Maximum shift of a host atom and defect formation energy calculated for fluorine interstitials

For 7 fluorine interstitials, the maximum shift of a host atom and defect formation energy were calculated with PBEsol using GPAW 26.7.0 and are given below.

| crystal | crystal structure | defect | max. shift of a host atom (Å) | defect formation energy (eV) |
|---|---|---|---|---|
| Al2S3 | R-3c | F interstitial, cell of 31 atoms | 0.587 | -0.353 |
| K2PtF6 | P-3m1 | F interstitial, cell of 28 atoms | 0.767 | 0.712 |
| SiGeO4 | P2_1 | F interstitial, cell of 25 atoms | 0.595 | 0.316 |
| Si3GeO8 | C2 | F interstitial, cell of 25 atoms | 0.805 | 0.480 |
| MnNiF4 | Cmmm | F interstitial, cell of 25 atoms | 0.705 | -1.001 |
| Ge | I4_1/amd | F interstitial, +1% biaxial strain in the (001) plane, cell of 33 atoms | 0.041 | -1.829 |
| VInC2 | R3m | F interstitial, cell of 29 atoms | 0.276 | -0.606 |

The F interstitial in K2PtF6 shows the highest defect formation energy in the table, 0.712 eV, while the F interstitial in Ge shows the lowest, -1.829 eV. The maximum shift of a host atom and the defect formation energy tend to rise together: a larger maximum shift of a host atom usually comes with a higher defect formation energy. The F interstitial in MnNiF4 and the F interstitial in Al2S3 run against this tendency. The maximum shift of a host atom is 0.705 Å for the F interstitial in MnNiF4 and 0.587 Å for the F interstitial in Al2S3, but the defect formation energy of the F interstitial in MnNiF4, -1.001 eV, is lower than that of the F interstitial in Al2S3, -0.353 eV.

All defects are treated as neutral. Their energies are given for atoms exchanged with the pure elements.